# Results for crystals that contain vanadium: net spin moments per atom

For this report I calculated the net spin moments per atom of 12 crystals that contain vanadium with WC, using Quantum ESPRESSO, and the results are collected in the table. For the geometry of each crystal I used structures relaxed earlier with PBEsol. I added the mean atomic mass for comparison. It is taken from the formula and is not an output of the calculations.

| crystal | structure | net moment per atom (μB) | mean atomic mass (u) |
|---|---|---|---|
| KVCuN2 | P-4m2 | 0.175 | 36.32 |
| TiNb2VSe8 | C2/m | 0.176 | 76.37 |
| Rb2KVF6 | Fm-3m | 0.200 | 37.50 |
| TiNb2VO8 | C2/m | 0.206 | 34.38 |
| Ca3VAs2C | P-6m2 | 0.326 | 47.58 |
| VO2 | rutile | 0.330 | 27.65 |
| VO2 | Pnma | 0.332 | 27.65 |
| YVO3 | Imma | 0.400 | 37.57 |
| V2CuSe4 | spinel | 0.433 | 68.76 |
| Li2VSe2 | P-4m2 | 0.600 | 44.55 |
| V6O7F5 | Amm2 | 0.611 | 28.48 |
| Na2VMn3O8 | R-3m | 0.736 | 27.84 |

For these crystals, knowing the net spin moment per atom does not tell me much about the mean atomic mass.